We calculated density of states near the Fermi level and net spin moment per atom for 10 crystals of three elements. The method was vdW-DF-cx and the program was SIESTA. The results are collected in the table below. The crystal structures were relaxed beforehand with PBEsol, a different method from the one used for these values.

```
crystal,DOS within 0.2 eV of the Fermi level (states/eV per atom),net moment per atom (μB)
TaVSe5 (I4mm),0.6,0.06
Mn2ZnO6 (P-31m),0.4,0.44
Mn2CoGe (F-43m),0.8,0.75
Fe2TeSe (Pmmn),1.0,0.90
CoNiPt (Imm2),1.0,0.94
Fe2NiRu2 (I4mm),1.3,0.95
FeCo2Pd (P4/mmm),0.9,1.60
Fe2CoNi (Heusler),1.5,1.96
Fe6AgPt (P4/mmm),1.0,2.01
Fe6AuPt (P4/mmm),1.0,2.02
```

The density of states near the Fermi level and the net spin moment per atom tend to move together. A crystal with a higher density of states near the Fermi level usually has a larger net spin moment per atom as well. Fe2TeSe and FeCo2Pd go against this tendency. Fe2TeSe has the higher density of states near the Fermi level of the two (1.0 states/eV per atom and 0.9 states/eV per atom), but its net spin moment per atom of 0.90 μB is smaller than that of FeCo2Pd, which is 1.60 μB.